# Table of band gap and mean nearest-neighbour distance, films with (11-20) faces that contain tin

Calculated values of band gap and mean nearest-neighbour distance for 9 films with (11-20) faces that contain tin follow. Method: LDA. Program: CP2K 2026.2.

| crystal | crystal structure | film | band gap (eV) | mean nearest-neighbour distance (Å) |
|---|---|---|---|---|
| SnC(11-20) | R-3m | 3.5 Å | 0.00 | 1.7500 |
| GeSnTe2(11-20) | – | 8 Å, Sn at the surface | 0.23 | 2.8554 |
| Zn5Cd3Sn2O10(11-20) | – | 8 Å, Sn at the surface | 1.34 | 1.9701 |
| GeSn2C(11-20) | R3m | 5.9 Å | 0.20 | 2.1569 |
| CdSnTe2(11-20) | R-3m | 8.7 Å | 0.00 | 2.8504 |
| Cu2AgSn(11-20) | P-6m2 | 8.1 Å | 0.00 | 2.4886 |
| CdSnAs2(11-20) | R-3m | 6.0 Å | 0.00 | 2.6603 |
| MgSnN2(11-20) | R3m | 3.4 Å | 1.23 | 1.9277 |
| GeSnTeSe(11-20) | R3m | 8.3 Å | 0.60 | 2.6608 |

No clear relation between the mean nearest-neighbour distance and the band gap is seen in this table. CdSnAs2(11-20) and GeSnTeSe(11-20) have nearly the same mean nearest-neighbour distance (2.6603 Å and 2.6608 Å) but clearly different band gap (0.00 eV and 0.60 eV). GeSnTe2(11-20) has the largest mean nearest-neighbour distance in the table (2.8554 Å), and SnC(11-20) has the smallest mean nearest-neighbour distance (1.7500 Å).